Ionisation energy and electron affinity of films that contain oxygen from calculation

In what follows, 12 films that contain oxygen are compared by their ionisation energy and electron affinity, all calculated with optB88-vdW in SIESTA 5.4.2. Before these calculations, the structures were relaxed with another method, r2SCAN.

```
crystal         crystal structure    film  ionisation energy (eV)  electron affinity (eV)
NbNiO4(001)                  P2/c   7.5 Å                     7.0                     6.8
NaNiO2(100)                  C2/m  10.1 Å                     5.4                     5.3
Al4CO4(010)                Cmc2_1   8.6 Å                     5.7                     5.2
TaNO(001)                    C2/m  12.8 Å                     6.2                     4.5
TaInO4(001)                  P2/c   5.2 Å                     6.9                     4.2
Sr2TiSnO6(100)             P4/mbm   8.5 Å                     6.1                     3.9
MgZnO2(010)                Pmc2_1   5.6 Å                     5.3                     3.1
Ba2MgSO6(110)               Fm-3m   5.5 Å                     4.4                     3.0
LaZnSbO(100)               P4/nmm   4.2 Å                     3.6                     2.9
YClO(100)                  P4/nmm   3.9 Å                     7.4                     2.2
Y2O3(0001)                  P-3m1  17.4 Å                     6.4                     2.1
MgHf2O5(001)                 Cmcm   5.2 Å                     5.5                     2.1
```

In this table the ionisation energy and the electron affinity show no clear relation.